Below are net spin moment per atom and formation energy of 7 crystals of four elements. None of the values is measured. They were computed in SIESTA with LDA. Mean atomic mass is derived from the formula. It is not an output of the calculations.

```
crystal    structure  mean atomic mass (u)  net moment per atom (μB)  formation energy (eV/atom)
MnHgTeSe        P3m1                   116                     1.248                       0.080
Hf2TiNbO8       Cmm2                    52                     0.071                      -3.582
MnFe2CoB2       Fmm2                    41                     0.704                      -0.428
Hf2NbFeO8       Cmm2                    53                     0.417                      -3.160
V4FeCuO12        P-1                    29                     0.278                      -2.349
NbVCr2O8        Pmmm                    31                     0.489                      -2.642
VMnBi2Br2         Pm                   114                     0.931                      -0.163
```

MnHgTeSe has the highest formation energy in the table: 0.080 eV/atom. Hf2TiNbO8 has the lowest: -3.582 eV/atom. The net spin moment per atom and the formation energy tend to rise together. Crystals with a larger net spin moment per atom mostly have a higher formation energy. Compare Hf2NbFeO8 with V4FeCuO12. The net spin moment per atom of Hf2NbFeO8 is larger, at 0.417 μB against 0.278 μB. The formation energy of Hf2NbFeO8 is lower, at -3.160 eV/atom against -2.349 eV/atom. This breaks the trend. Mean formation energy: -2.933 eV/atom for the 4 crystals that contain oxygen, -0.170 eV/atom for all others.